The table below lists the volume per atom, lattice parameter b, formation energy and density of 6 crystals of space group Pmma that contain nitrogen, all calculated with PET-OMat-S in UPET.

```
crystal	volume per atom (Å³)	b (Å)	formation energy (eV/atom)	density (g/cm³)
ZrHfTiAlN	16.2	3.23	-0.9926	7.370
TaNbCN	11.0	3.05	-0.8157	11.279
ZrWN2	11.3	2.96	-0.8156	11.180
VWN2	9.5	2.80	-0.6882	11.437
CrWN2	9.3	2.78	-0.3831	11.839
WMoN2	10.1	2.84	-0.3801	12.625
```

There is a general tendency for the density to be higher where the formation energy is higher. ZrWN2 and TaNbCN are a case where the tendency fails, since ZrWN2 has the higher formation energy (-0.8156 eV/atom compared with -0.8157 eV/atom) but a density that is lower (11.180 g/cm³ compared with 11.279 g/cm³). WMoN2 comes out with the highest density in the table, 12.625 g/cm³, whilst ZrHfTiAlN has the lowest density, 7.370 g/cm³.